Calculations with PBEsol, carried out in VASP 6.6.1, give the formation energies of the 8 crystals of space group P3m1 listed below. The mean atomic mass follows from the chemical formula alone and is not a result of the calculations.

| crystal | formation energy (eV/atom) | mean atomic mass (u) |
|---|---|---|
| Zr3WMo2N6 | -1.00 | 61.12 |
| HfNi3PtSi | -0.48 | 96.29 |
| AlNi | -0.27 | 42.84 |
| Hg6TeSe3S2 | -0.16 | 136.01 |
| AgAu2Sn2 | -0.07 | 147.85 |
| SiGe11 | 0.02 | 68.92 |
| GaB2As3 | 0.07 | 52.68 |
| Co3Cu2Pd | 0.11 | 68.39 |

Of all the entries, Co3Cu2Pd reaches the highest formation energy and Zr3WMo2N6 the lowest formation energy, at 0.11 eV/atom and -1.00 eV/atom respectively. Here, mean atomic mass and formation energy vary without any clear connection between them.